Work function and density of states near the Fermi level across films that contain nitrogen

The numbers below are calculated, not measured: work function and density of states near the Fermi level for 16 films that contain nitrogen, obtained with r2SCAN in VASP 6.6.1. The crystal structures were relaxed beforehand with PBEsol, not with the method used for these values.

| crystal | crystal structure | film | work function (eV) | DOS within 0.2 eV of the Fermi level (states/eV per atom) |
|---|---|---|---|---|
| Ti2CrN3(001) | Immm | 17.5 Å | 3.290 | 0.320 |
| ZrTi2CN2(11-20) | P3m1 | 7.7 Å | 3.006 | 0.370 |
| ZrN(10-10) | – | 8 Å, N at the surface | 4.003 | 0.373 |
| RuAsN(100) | Pmn2_1 | 8.5 Å | 4.416 | 0.376 |
| HfTiN2(010) | C2/m | 9.3 Å | 2.814 | 0.386 |
| ZrNbCN(110) | P4/mmm | 9.0 Å | 2.905 | 0.391 |
| Hf2CN(11-20) | R-3m | 4.8 Å | 3.422 | 0.394 |
| Ba2N(11-20) | R-3m | 9.8 Å | 2.132 | 0.404 |
| AlBAsN(010) | Cm | 3.9 Å | 4.260 | 0.434 |
| Zr2Hf3TiN6(100) | C2/m | 14.2 Å | 3.236 | 0.440 |
| HfTaN2(11-20) | P-6m2 | 7.5 Å | 4.247 | 0.462 |
| Ta2Nb2CN3(010) | C2/m | 6.0 Å | 4.077 | 0.502 |
| TaN(11-20) | WC type | 5.9 Å | 4.505 | 0.544 |
| Ca2N(11-20) | R-3m | 5.3 Å | 2.361 | 0.569 |
| Ti8CN3(100) | Cmmm | 10.4 Å | 3.482 | 0.789 |
| Ti2N(001) | rutile | 4.5 Å | 3.443 | 1.018 |

In this set, Ti2N(001) has the highest density of states near the Fermi level, 1.018 states/eV per atom, and Ti2CrN3(001) the lowest, 0.320 states/eV per atom. For these crystals, knowing the density of states near the Fermi level doesn't tell you much about the work function. Compare AlBAsN(010) and Zr2Hf3TiN6(100). Their density of states near the Fermi level is almost equal, 0.434 states/eV per atom and 0.440 states/eV per atom, while the work function is 4.260 eV for AlBAsN(010) and 3.236 eV for Zr2Hf3TiN6(100).